## Calculated formation energy, density, volume per atom and Debye temperature of crystals of space group Pm-3m

This table contains formation energy, density, volume per atom and Debye temperature of 7 crystals of space group Pm-3m, computed at the PET-OMat-S level with UPET.

| crystal | formation energy (eV/atom) | density (g/cm³) | volume per atom (Å³) | elastic Debye temperature (K) |
|---|---|---|---|---|
| TiCr3N4 | −0.7761 | 6.0 | 8.990 | 706.4 |
| HfTa3C4 | −0.7482 | 13.9 | 11.502 | 533.5 |
| SrB6 | −0.4414 | 3.4 | 10.549 | 866.6 |
| HgPb3Te4 | −0.2867 | 8.1 | 34.007 | 148.1 |
| Fe3SnC | 0.0144 | 8.9 | 11.182 | 536.6 |
| YAg3B | 0.1065 | 7.8 | 18.003 | 255.0 |
| Re3SnC | 0.4815 | 15.9 | 14.395 | 283.7 |

- The Debye temperature is highest for SrB6 and lowest for HgPb3Te4, with values of 866.6 K and 148.1 K respectively.
- In general, the volume per atom is smaller where the Debye temperature is higher.
- An exception is seen for SrB6 and TiCr3N4: SrB6 has the higher Debye temperature of the two (866.6 K against 706.4 K), yet its volume per atom is larger (10.549 Å³ against 8.990 Å³).